**Maximum gap near the Fermi level and defect formation energy for point defects in crystals that contain cadmium: calculated values**

We computed maximum gap near the Fermi level and defect formation energy with r2SCAN in GPAW 26.7.0 for 10 point defects in crystals that contain cadmium, and the table gives the results.

| crystal | crystal structure | defect | max. gap near the Fermi level (eV) | defect formation energy (eV) |
|---|---|---|---|---|
| MgCdS2 | R-3m | Mg vacancy, cell of 27 atoms | 2.23 | 5.46 |
| HgCdTe2 | P3m1 | Te vacancy (next to 1 Cd and 3 Hg), cell of 35 atoms | 0.51 | 2.32 |
| Zn2CdS3 | P3m1 | Zn vacancy (site 1 of 2), cell of 23 atoms | 2.09 | 4.52 |
| ZnCd3Se2S2 | P3m1 | S vacancy (next to 1 Cd and 3 Zn), cell of 31 atoms | 1.40 | 3.20 |
| Cd6Se5S | Cm | Se vacancy (site 5 of 5), cell of 23 atoms | 1.45 | 3.06 |
| Cd5HgS6 | P3m1 | Hg-on-Cd antisite (site 3 of 5), cell of 36 atoms | 1.00 | 1.14 |
| Cr2CdSe4 | spinel | Cd-on-Cr antisite, cell of 28 atoms | 0.46 | 1.80 |
| CdAs2 | I4_122 | Cd-on-As antisite, cell of 24 atoms | 0.45 | 2.40 |
| Mg3CdF8 | P2/m | F vacancy (site 4 of 4), cell of 23 atoms | 4.30 | 7.05 |
| CdSe2 | Pa-3 | Cd vacancy, cell of 23 atoms | 1.00 | 1.11 |

At one end of the maximum gap near the Fermi level range we find the F vacancy in Mg3CdF8 with 4.30 eV, and at the other end the Cd-on-As antisite in CdAs2 with 0.45 eV. On the whole, the maximum gap near the Fermi level follows the defect formation energy: a crystal with a higher defect formation energy usually has a larger maximum gap near the Fermi level. The tendency does not hold for the Cd-on-As antisite in CdAs2 compared with the Cd vacancy in CdSe2. Although the defect formation energy of the Cd-on-As antisite in CdAs2 is higher, at 2.40 eV against 1.11 eV, its maximum gap near the Fermi level of 0.45 eV is smaller than the 1.00 eV of the Cd vacancy in CdSe2.

The defect energies assume atoms are exchanged with the pure elements, and the defects carry no charge.